**Substitution energy and density of states near the Fermi level for a set of point defects in crystals that contain niobium**

Calculations with the unnamed plane-wave code at the PBE level have now been completed for 11 point defects in crystals that contain niobium, and the table gives their substitution energy and density of states near the Fermi level.

| crystal | crystal structure | defect | substitution energy (eV) | DOS within 0.4 eV of the Fermi level (states/eV per atom) |
|---|---|---|---|---|
| Ti5Nb | P6/mmm | Zr-doped, cell of 36 atoms | 0.21 | 1.34 |
| ScNb3Re2 | Imm2 | Ti-doped, cell of 36 atoms | 0.34 | 0.60 |
| TiNbSiGe | Cm | Sc-doped, cell of 32 atoms | 0.00 | 0.50 |
| Nb3Al8 | C2/m | Ge-doped, cell of 33 atoms | 0.17 | 0.44 |
| TaNbC2 | P-6m2 | Ru-doped, cell of 36 atoms | 2.35 | 0.42 |
| Ta5NbN3 | Cm | O-doped, cell of 27 atoms | -0.29 | 0.41 |
| NbMoN2 | Pmm2 | Hf-doped, cell of 32 atoms | -1.02 | 0.38 |
| Ta2Nb3C5 | R-3m | W-doped, cell of 40 atoms | 1.66 | 0.35 |
| Ta3Nb2C5 | R-3m | Zr-doped, cell of 40 atoms | -0.75 | 0.33 |
| Ta2NbC3 | P-3m1 | W-doped, cell of 24 atoms | 1.63 | 0.33 |
| Hf3NbC4 | R-3m | P-doped, cell of 32 atoms | 0.83 | 0.23 |

The highest density of states near the Fermi level in the table belongs to Zr-doped Ti5Nb, at 1.34 states/eV per atom, and the lowest to P-doped Hf3NbC4, at 0.23 states/eV per atom. Here, substitution energy seems unrelated to density of states near the Fermi level. On average, the density of states near the Fermi level comes to 0.33 states/eV per atom for the 5 crystals that contain carbon, against 0.61 states/eV per atom for the rest. Defect energies are given for neutral defects, with atoms exchanged with the pure elements.